This memo covers 7 crystals of space group P-31m. Their effective electron mass and lattice parameter c were calculated with VASP 6.6.1 using r2SCAN+D3(BJ), and the results are tabulated below.

| crystal | electron mass (mₑ) | c (Å) |
|---|---|---|
| MgCd2Cl6 | 0.413 | 5.818 |
| ZrPt2S6 | 0.935 | 5.937 |
| Zr2PtS6 | 0.995 | 5.962 |
| GeSn2Se6 | 0.332 | 6.217 |
| ScSiTe3 | 0.514 | 7.156 |
| InSiTe3 | 0.276 | 7.217 |
| SiBiTe3 | 0.249 | 7.312 |

Of the crystals listed, Zr2PtS6 has the largest effective electron mass (0.995 mₑ) and SiBiTe3 the smallest (0.249 mₑ). Crystals whose lattice parameter c is larger mostly show a smaller effective electron mass. Compare Zr2PtS6 with MgCd2Cl6: lattice parameter c 5.962 Å against 5.818 Å, effective electron mass 0.995 mₑ against 0.413 mₑ. Here the larger lattice parameter c comes with a larger effective electron mass, contrary to the tendency.